What you see in the table are the effective hole mass, effective electron mass and band gap of 17 crystals that contain silicon, calculated with GLLB-SC using GPAW 26.7.0. These calculations use structures that were relaxed with a different method, PBEsol. Keep in mind that the mean atomic mass comes from the formula, not from the calculations.

\begin{tabular}{lrrrr}
\hline
crystal & hole mass (mₑ) & electron mass (mₑ) & mean atomic mass (u) & band gap (eV) \\
\hline
Si2Ge3Sn (C222\_1) & 0.117 & 0.3 & 65 & 0.77 \\
SrAlSiH (P3m1) & 0.951 & 0.3 & 36 & 1.45 \\
Si5PbC6 (Cm) & 0.546 & 0.3 & 35 & 1.52 \\
HfSi2C3 (P6\_3mc) & 0.551 & 1.0 & 45 & 2.04 \\
TiSi2C3 (P6\_3mc) & 0.758 & 0.9 & 23 & 2.04 \\
SiGe5Sn3C9 (P31m) & 0.316 & 0.3 & 48 & 2.16 \\
Si2P2S (Cmc2\_1) & 0.470 & 0.4 & 30 & 2.27 \\
HfSiGe4N8 (R3m) & 0.965 & 0.2 & 44 & 3.14 \\
Mg2SiSnN4 (I-4) & 1.106 & 0.3 & 31 & 3.98 \\
SnSiO4 (I4\_1/amd) & 3.265 & 0.3 & 35 & 4.77 \\
SrSiN2 (Cmce) & 1.091 & 0.4 & 36 & 5.17 \\
Mg2SiGeN4 (P2\_1) & 1.934 & 0.3 & 26 & 5.75 \\
Si3GeO8 (P2/m) & 1.557 & 0.5 & 24 & 6.37 \\
Si3GeO8 (Cmmm) & 1.579 & 0.5 & 24 & 6.42 \\
Si3GeO8 (Pmmm) & 1.494 & 0.5 & 24 & 6.46 \\
Tl2SiF6 (Fm-3m) & 1.541 & 0.6 & 61 & 8.09 \\
Si3GeO8 (C2) & 2.894 & 0.7 & 24 & 8.30 \\
\hline
\end{tabular}

In general, a larger band gap comes with a larger effective hole mass in this table, with some exceptions. Not every pair fits. For Si3GeO8 (Pmmm) the band gap is 6.46 eV and for SnSiO4 it is 4.77 eV, so Si3GeO8 (Pmmm) is ahead there. Its effective hole mass, however, is smaller: 1.494 mₑ for Si3GeO8 (Pmmm), 3.265 mₑ for SnSiO4.

Group the crystals into those that contain oxygen, 5 of them, and the others. The mean effective hole mass is 2.158 mₑ for the first group and 0.862 mₑ for the second. Of all the crystals here, SnSiO4 has the largest effective hole mass, at 3.265 mₑ, and Si2Ge3Sn has the smallest, at 0.117 mₑ.